In the following table, 12 crystals of space group P-3m1 are compared by their elastic constant C13, Debye temperature and elastic constant C11, each value calculated with LDA in SIESTA 5.4.2.

```
crystal   C13 (GPa)  elastic Debye temperature (K)  C11 (GPa)
MgCd2F6         109                          360.1        160
Sn3Te2Se         41                          241.8         97
ZnCd2F6         120                          316.4        165
PtPb2            56                          122.2         77
Cd2HgF6         117                          297.3        172
Ni2RuGe6        110                          262.1        169
Ge3SeS2          51                          396.9        142
BaAg2S2          55                          225.2        117
Cd3SeS2          68                          295.2        136
NbVN2           201                          837.1        538
AlIn2As3         66                          251.2        115
Al3Co2           80                          587.6        269
```

- Of all the entries, NbVN2 reaches the highest Debye temperature and PtPb2 the lowest Debye temperature, at 837.1 K and 122.2 K respectively.
- On the whole, a higher elastic constant C11 goes with a higher Debye temperature in this table.
- For Cd2HgF6 and Ge3SeS2 the tendency does not hold. With 172 GPa, the elastic constant C11 of Cd2HgF6 is higher than the 142 GPa of Ge3SeS2, yet its Debye temperature, 297.3 K, is lower than 396.9 K.